This memo covers 10 crystals of space group R3m. Their volume per atom, density and band gap come from r2SCAN+D3(BJ) calculations run in VASP 6.6.1 and are given in the table that follows. The mean atomic mass is listed for reference only. It is taken from the formula and was not calculated.

```
crystal      mean atomic mass (u)  volume per atom (Å³)  density (g/cm³)  band gap (eV)
WO2                            72                 11.43             10.5            1.1
GaBPN                          31                 11.68              4.5            1.1
AsP                            53                 18.74              4.7            0.0
TaNb3Se8                       91                 22.07              6.8            0.0
InBiS3                         84                 24.15              5.8            1.5
Bi2Sb2Se3S3                    99                 26.53              6.2            0.7
InBi3Se6                      122                 28.09              7.2            0.8
RbKSeBr3Cl3                    61                 29.33              3.5            2.2
AlGa2InSb4                     96                 30.10              5.3            0.3
Bi4Te3Se3                     146                 31.85              7.6            0.5
```

In most rows, a larger volume per atom is paired with a higher mean atomic mass. Treat this as a tendency, not a rule. When RbKSeBr3Cl3 and TaNb3Se8 are compared, the tendency is reversed: RbKSeBr3Cl3 has the larger volume per atom, 29.33 Å³ against 22.07 Å³, yet its mean atomic mass is lower, 61 u against 91 u. The mean volume per atom is 27.57 Å³ among the 5 crystals that contain selenium and 19.22 Å³ among those that do not. The largest volume per atom in the table belongs to Bi4Te3Se3, and the smallest volume per atom belongs to WO2.